Calculated minimum direct gaps are tabulated for 9 crystals of three elements. Calculations were done with LDA in GPAW 26.7.0. The geometries used here come from an earlier relaxation with PBE. The mean atomic mass is not a calculated result. It follows from the formula.

<table>
<tr><th>crystal</th><th>structure</th><th>mean atomic mass (u)</th><th>minimum direct gap (eV)</th></tr>
<tr><td>Ba3HfF10</td><td>Pmmm</td><td>55.75</td><td>5.21</td></tr>
<tr><td>HfSi2O6</td><td>C222</td><td>36.74</td><td>4.94</td></tr>
<tr><td>Si2TeO3</td><td>C2</td><td>38.63</td><td>2.58</td></tr>
<tr><td>SnSiO4</td><td>F222</td><td>35.13</td><td>2.37</td></tr>
<tr><td>ZrSn3O8</td><td>P3m1</td><td>47.95</td><td>1.98</td></tr>
<tr><td>RbAu3O2</td><td>P-3m1</td><td>118.06</td><td>1.80</td></tr>
<tr><td>MgZnO2</td><td>R3m</td><td>30.42</td><td>1.57</td></tr>
<tr><td>HfSn3O8</td><td>Pmmm</td><td>55.22</td><td>1.22</td></tr>
<tr><td>K2PtBr6</td><td>Fm-3m</td><td>83.63</td><td>0.98</td></tr>
</table>

In this table, the minimum direct gap does not follow the mean atomic mass in any clear way. Averaged over the 3 crystals that contain hafnium, the minimum direct gap is 3.79 eV. Over the remaining crystals it is 1.88 eV.